Computed distance to the site's neighbours and change in volume per atom for a set of point defects in crystals that contain cadmium

Listed below are 8 point defects in crystals that contain cadmium with their distance to the site's neighbours and change in volume per atom. All values were computed with PET-OMAD-S using UPET 0.3.1.

\begin{tabular}{lrrrr}
\hline
crystal & crystal structure & defect & mean distance to neighbours (Å) & change in volume (\%) \\
\hline
CdSnSb2 & R3m & Sc-doped, cell of 28 atoms & 2.865 & -0.287 \\
ZrCdP2 & P3m1 & Hf-doped, cell of 36 atoms & 2.612 & -0.097 \\
Cd3HgSe2S2 & Pmm2 & P-doped, cell of 32 atoms & 2.452 & -0.096 \\
CdHgS2 & P3m1 & P-doped, cell of 36 atoms & 2.437 & -0.045 \\
CdSiTeC & P3m1 & Al-doped, cell of 36 atoms & 1.896 & 0.013 \\
SrCd & CsCl type & 12.5\% In & 3.442 & 0.471 \\
Be2Cd3S5 & R3m & Se-doped, cell of 30 atoms & 2.569 & 0.966 \\
ZnCdSe2 & R3m & Mg-doped, cell of 28 atoms & 2.592 & 1.079 \\
\hline
\end{tabular}

No clear relation between distance to the site's neighbours and change in volume per atom appears in this table. The distance to the site's neighbours ranges from 1.896 Å for Al-doped CdSiTeC to 3.442 Å for SrCd with 12.5% In. Hf-doped ZrCdP2 (distance to the site's neighbours 2.612 Å) and Mg-doped ZnCdSe2 (distance to the site's neighbours 2.592 Å) are nearly equal in distance to the site's neighbours but not in change in volume per atom, which is -0.097 % for Hf-doped ZrCdP2 and 1.079 % for Mg-doped ZnCdSe2.